**Tin-doped crystals, calculated distance to the site's neighbours and change in volume per atom**

For 9 tin-doped crystals, unnamed-code calculations at the PBEsol level give the distance to the site's neighbours and change in volume per atom shown below.

| crystal | crystal structure | defect | mean distance to neighbours (Å) | change in volume (%) |
|---|---|---|---|---|
| HfTaNbC3 | I4mm | Sn-doped, cell of 30 atoms | 2.29 | 1.3 |
| AlGa4InAs6 | Cm | Sn-doped, cell of 36 atoms | 2.60 | 1.4 |
| MnAl2Si | P6_3/mmc | Sn-doped, cell of 32 atoms | 2.74 | 1.5 |
| Al5Ga2Sb2As5 | R3m | Sn-doped, cell of 42 atoms | 2.73 | 1.7 |
| Si5Ge3C2 | Cm | Sn-doped, cell of 30 atoms | 2.48 | 1.7 |
| HfTiN2 | P-6m2 | Sn-doped, cell of 36 atoms | 2.21 | 1.8 |
| HfTi2CN2 | Imm2 | Sn-doped, cell of 30 atoms | 2.22 | 2.2 |
| Na3InP2O8 | C2/m | Sn-doped, cell of 56 atoms | 1.94 | 3.2 |
| NiCuO4 | Imma | Sn-doped, cell of 24 atoms | 2.08 | 5.0 |

The change in volume per atom is mostly smaller where the distance to the site's neighbours is larger. Compare Sn-doped Al5Ga2Sb2As5 with Sn-doped HfTaNbC3. With 2.73 Å, Sn-doped Al5Ga2Sb2As5 has the larger distance to the site's neighbours (against 2.29 Å), yet its change in volume per atom of 1.7 % is larger than the 1.3 % of Sn-doped HfTaNbC3.